Calculated mean nearest-neighbour distance and density for crystals with the half-Heusler structure

This file covers 15 crystals with the half-Heusler structure. Their mean nearest-neighbour distance and density are results of calculations with r2SCAN in VASP 6.6.1, not measured values. Unlike the other columns, the mean atomic mass is obtained from the formula alone.

```
crystal  mean atomic mass (u)  mean nearest-neighbour distance (Å)  density (g/cm³)
AlCoGe                   52.8                                2.409            6.117
LiZnP                    34.4                                2.469            3.700
ScAuSi                   90.0                                2.668            7.667
YPtP                    105.0                                2.719            8.446
YInPd                   103.4                                2.879            7.009
KCuO                     39.5                                2.501            4.089
NaSrSb                   77.5                                3.308            3.461
ZrCoSb                   90.6                                2.626            8.094
NbRhSi                   74.6                                2.545            7.328
TiRhAs                   75.2                                2.538            7.449
InAuSn                  143.5                                2.871            9.806
LuAuSn                  163.5                                2.862           11.285
InCuGe                   83.7                                2.685            6.992
InAuPd                  139.4                                2.728           11.103
VNiAs                    61.5                                2.420            7.027
```

- Within the table, the mean nearest-neighbour distance is largest for NaSrSb, at 3.308 Å, and smallest for AlCoGe, at 2.409 Å.
- Across the table, the mean nearest-neighbour distance mostly rises with the mean atomic mass, though not in every case.
- One case that departs from this is YPtP, whose mean atomic mass of 105.0 u exceeds the 77.5 u of NaSrSb, while its mean nearest-neighbour distance of 2.719 Å is smaller than the 3.308 Å of NaSrSb.